This page collects calculated values of density, lattice parameter b and lattice parameter a for 6 crystals of space group P2/m that contain nitrogen. All calculations were carried out in GPAW 26.7.0 with PBEsol.

```
crystal    density (g/cm³)  b (Å)   a (Å)
CaZn2N2                5.0  3.284  3.6839
TiNb7N8                8.2  3.063  5.3300
NbMo3N4                9.1  2.854  4.9221
TiTa2NbN4             11.4  3.066  5.3017
ZrTa2NbN4             11.6  3.118  5.4004
HfTa2NbN4             13.4  3.115  5.3991
```

Of all entries, ZrTa2NbN4 shows the largest lattice parameter a (5.4004 Å). At the other end stands CaZn2N2, with 3.6839 Å. In general, the density rises with the lattice parameter a, though not in every case.

One departure concerns TiNb7N8 and NbMo3N4. The lattice parameter a is 5.3300 Å for TiNb7N8 and 4.9221 Å for NbMo3N4, while the density is 8.2 g/cm³ and 9.1 g/cm³ respectively, so the density of TiNb7N8 is lower despite the larger lattice parameter a. In the sequence TiTa2NbN4 5.3017 Å, ZrTa2NbN4 5.4004 Å, HfTa2NbN4 5.3991 Å, where a single element descends its group, the lattice parameter a is not monotonic. Of the crystals in the table, 3 contain tantalum. Their mean lattice parameter a is 5.3671 Å, while that of the rest is 4.6453 Å.